**Computed density, mean nearest-neighbour distance and formation energy of crystals of space group Cmmm**

This table covers 10 crystals of space group Cmmm. For each crystal it gives density, mean nearest-neighbour distance and formation energy, as calculated with PBE in GPAW 26.7.0.

\begin{tabular}{lrrr}
\hline
crystal & density (g/cm³) & mean nearest-neighbour distance (Å) & formation energy (eV/atom) \\
\hline
Zn2SeO & 5.19 & 2.128 & -0.9558 \\
NbVSi2 & 5.71 & 2.512 & -0.2969 \\
VMoSi2 & 6.09 & 2.489 & -0.1608 \\
TaAg & 13.44 & 2.762 & 0.3471 \\
SnTeO4 & 6.31 & 2.114 & -1.1869 \\
Nb5MoN6 & 8.39 & 2.178 & -0.8463 \\
Sr3ZrSn2O9 & 5.81 & 2.215 & -2.5470 \\
Si3GeO8 & 4.62 & 1.797 & -2.2792 \\
Al8CoCuPt2 & 5.98 & 2.518 & -0.4043 \\
Ru3PbO8 & 7.58 & 1.984 & -0.9466 \\
\hline
\end{tabular}

At 0.3471 eV/atom, TaAg has the highest formation energy in the table. At the other end stands Sr3ZrSn2O9, with −2.5470 eV/atom. In most pairs of crystals, the one with the higher formation energy also has the larger mean nearest-neighbour distance. Compare Ru3PbO8 with Sr3ZrSn2O9. The formation energy of Ru3PbO8 is higher: −0.9466 eV/atom against −2.5470 eV/atom. The mean nearest-neighbour distance of Ru3PbO8 is smaller: 1.984 Å against 2.215 Å. The 5 crystals that contain oxygen have a mean formation energy of −1.5831 eV/atom. For the others the mean is −0.2722 eV/atom.